Mean nearest-neighbour distance and electron affinity of films with (11-20) faces that contain bismuth

The mean nearest-neighbour distance and electron affinity given here for 13 films with (11-20) faces that contain bismuth come from PBEsol calculations in Quantum ESPRESSO 7.5.

```
crystal,crystal structure,film,mean nearest-neighbour distance (Å),electron affinity (eV)
MgTiBi2O6(11-20),R-3,5.6 Å,1.9624,2.20
Na2YBiS4(11-20),–,"8 Å, Y at the surface",2.6556,2.36
GaBiO3(11-20),R3c,5.5 Å,1.9436,2.73
NaBiS2(11-20),–,"8 Å, Bi at the surface",2.6275,3.03
Na2BiSbS4(11-20),–,"8 Å, Sb at the surface",2.5854,3.14
Ga5In3Bi2N10(11-20),–,"8 Å, Bi at the surface",1.9685,3.25
SrMg2Bi2(11-20),P-3m1,7.2 Å,2.9771,3.72
GaInBi2(11-20),P3m1,9.2 Å,2.7723,3.88
BiP(11-20),R3m,10.2 Å,2.6362,4.29
Bi(11-20),R-3m,6.8 Å,2.9302,4.34
Li2NbBiO6(11-20),R-3,10.4 Å,1.9450,6.23
SrBi2O6(11-20),P-31m,5.6 Å,2.0867,6.25
LiBiO3(11-20),R-3c,10.8 Å,1.9531,7.16
```

The largest electron affinity belongs to LiBiO3(11-20) (7.16 eV), the smallest electron affinity to MgTiBi2O6(11-20) (2.20 eV). In this table, the electron affinity does not follow the mean nearest-neighbour distance in any clear way. For MgTiBi2O6(11-20) the mean nearest-neighbour distance is 1.9624 Å and the electron affinity is 2.20 eV. For Li2NbBiO6(11-20) they are 1.9450 Å and 6.23 eV, so only the electron affinity differs clearly.